Electron affinity, band gap and ionisation energy of sheets that contain chlorine

We calculated the electron affinity, band gap and ionisation energy of 14 sheets that contain chlorine with r2SCAN+rVV10, running the calculations in VASP. The table gathers the results. The structures used here were relaxed beforehand with PBE+D3(BJ), another method.

```
crystal                             form  electron affinity (eV)  band gap (eV)  ionisation energy (eV)
MgCl2                           4 layers                     1.9           6.50                    8.43
Mg2BrCl3                        2 layers                     2.0           6.25                    8.22
AlCl3                           5 layers                     2.3           5.84                    8.13
ZnCl2                           4 layers                     3.2           4.96                    8.17
CdCl2      parallel, Cl over a deeper Cl                     4.0           4.38                    8.36
LiGaCl4                         2 layers                     4.4           3.71                    8.12
LiBiCl4                         2 layers                     4.5           3.25                    7.75
InClO                       single layer                     4.8           3.21                    8.02
HfNCl                       single layer                     3.8           2.59                    6.42
CuCl                            4 layers                     3.4           2.53                    5.96
ZrHfN2Cl2                       2 layers                     4.6           2.28                    6.84
VCl3                        single layer                     6.0           0.57                    6.56
TiCl3                           2 layers                     5.3           0.28                    5.57
VClO                        single layer                     5.4           0.16                    5.59
```

Sort the rows by electron affinity and the band gap mostly drops as you go, so a larger electron affinity usually means a smaller band gap. The trend breaks for LiGaCl4 and CuCl: LiGaCl4 has a larger electron affinity (4.4 eV, against 3.4 eV for CuCl), but the band gap of LiGaCl4 is larger, at 3.71 eV against 2.53 eV. The same kind of deviation appears for LiBiCl4 and HfNCl. Although LiBiCl4 has the larger electron affinity of the two (4.5 eV versus 3.8 eV), its band gap is larger: 3.25 eV for LiBiCl4 and 2.59 eV for HfNCl. The largest electron affinity belongs to VCl3 (6.0 eV), the smallest to MgCl2 (1.9 eV).